**Elastic constant C12, elastic constant C13 and elastic constant C33 of crystals of three elements**

Listed here are 18 crystals of three elements with their elastic constant C12, elastic constant C13 and elastic constant C33, as calculated with SevenNet-0+D3(BJ) in SevenNet.

```
crystal            C12 (GPa)  C13 (GPa)  C33 (GPa)
Zr3Hf2O10 (R-3m)         158        189     326.36
Sc4Zr3O12 (R-3)          156        128     175.67
MgTiO3 (R3c)             127        101     251.47
LiTaO2 (P6_3/mmc)        209         92     255.01
Lu4P2O3 (P-6m2)           67         80     219.17
MgZnF4 (P-42_1m)          90         73     171.98
Be4CdSe5 (I-4m2)          32         54      99.09
Bi2TeSe (P3m1)            32         38      58.06
Sb2Te2S (R3m)             33         29      34.29
K2NiO2 (I4/mmm)           17         19      85.12
HfSeS (P3m1)              34         17      59.60
Rb2NiO2 (I4/mmm)          14         17      68.38
ZrSeS (P3m1)              35         16      51.93
In2TeSe (P-3m1)           24         15      48.74
Zn2PI (R3m)               36         11      41.12
Ga7InS8 (P3m1)            38          9      44.62
Ga3InS4 (P3m1)            36          8      40.33
Ga8Se5S3 (P3m1)           29          7      37.44
```

No crystal here exceeds the elastic constant C33 of Zr3Hf2O10, which is 326.36 GPa, and none falls below that of Sb2Te2S, which is 34.29 GPa. A higher elastic constant C33 mostly goes with a higher elastic constant C13 in this table. Compare In2TeSe and Sb2Te2S. Although the elastic constant C33 of In2TeSe (48.74 GPa) is higher than that of Sb2Te2S (34.29 GPa), the elastic constant C13 of In2TeSe (15 GPa) is lower than that of Sb2Te2S (29 GPa).